## Calculated elastic constant C44, Young's modulus and bulk modulus for crystals that contain gallium

We calculated the elastic constant C44, Young's modulus and bulk modulus of 11 crystals that contain gallium with PET-MAD-S 1.6, using UPET. The results are listed below. The mean atomic mass is not a calculated result. It follows directly from the formula.

| crystal | structure | mean atomic mass (u) | C44 (GPa) | Young's modulus (GPa) | bulk modulus (GPa) |
|---|---|---|---|---|---|
| Ga2InB3N6 | P3m1 | 31 | 73.36 | 176.1 | 227.0 |
| AlGa2N3 | P3m1 | 35 | 100.70 | 293.3 | 194.8 |
| AlGa2N3 | I-4m2 | 35 | 169.72 | 294.1 | 195.7 |
| AlGa4N5 | I-4 | 38 | 166.67 | 288.6 | 193.2 |
| Ga2PN | P-4m2 | 46 | 90.47 | 178.8 | 122.7 |
| GaInO3 | P6_3/mmc | 47 | 103.64 | 223.0 | 191.6 |
| AlGaAg2O4 | P-3m1 | 47 | 15.37 | 144.3 | 156.5 |
| Ga2InN3 | I-4m2 | 49 | 120.11 | 221.0 | 170.3 |
| AlGa3In2P6 | P3m1 | 54 | 33.63 | 104.0 | 73.8 |
| SrAl2Ga2 | P-3m1 | 56 | 29.29 | 49.8 | 44.9 |
| AlGa2As2P | P3m1 | 58 | 37.58 | 105.8 | 69.2 |

Crystals with a higher mean atomic mass mostly have a lower bulk modulus. Ga2InN3 and Ga2PN run counter to this tendency. The mean atomic mass of Ga2InN3 (49 u) exceeds that of Ga2PN (46 u), whereas the bulk modulus of Ga2InN3 (170.3 GPa) is higher than that of Ga2PN (122.7 GPa).

The 3 crystals that contain phosphorus have a mean bulk modulus of 88.6 GPa, the others a mean of 171.8 GPa. The bulk modulus is highest for Ga2InB3N6, at 227.0 GPa, and lowest for SrAl2Ga2, at 44.9 GPa.